### Maximum atomic spin moment, gap between filled and empty levels, distance to the site's neighbours and change in volume per atom of point defects in crystals that contain hafnium

For each of 6 point defects in crystals that contain hafnium, the table gives the maximum atomic spin moment, gap between filled and empty levels, distance to the site's neighbours and change in volume per atom as calculated with PBE+D3(BJ) in the unnamed code.

```
crystal     crystal structure                                                               defect  max. spin moment of an atom (μB)  gap between filled and empty levels (eV)  mean distance to neighbours (Å)  change in volume (%)
ZrHfS4                  P-3m1                                           Nb-doped, cell of 54 atoms                              0.26                                     0.000                           2.4836                 -1.04
HfNCl                    R-3m  C-doped, +1.6% biaxial strain in the (0001) plane, cell of 24 atoms                              0.36                                     0.320                           2.1845                  0.35
ZrHfBr8                    P2                                           Te-doped, cell of 40 atoms                              0.39                                     0.333                           2.7271                  0.61
HfTiCl8                    P2                                            S-doped, cell of 30 atoms                              0.50                                     0.743                           2.5201                 -0.39
HfSnS4                  P-3m1                                            V-doped, cell of 24 atoms                              0.86                                     0.000                           2.4109                 -2.99
ZrHf3Se3S5                 Cm                                            V-doped, cell of 24 atoms                              1.08                                     0.000                           2.4733                 -2.71
```

The gap between filled and empty levels and the change in volume per atom broadly move together: crystals with a larger gap between filled and empty levels generally have a larger change in volume per atom. S-doped HfTiCl8 and C-doped HfNCl run against this: S-doped HfTiCl8 has the larger gap between filled and empty levels (0.743 eV against 0.320 eV), yet its change in volume per atom is smaller, -0.39 % against 0.35 %.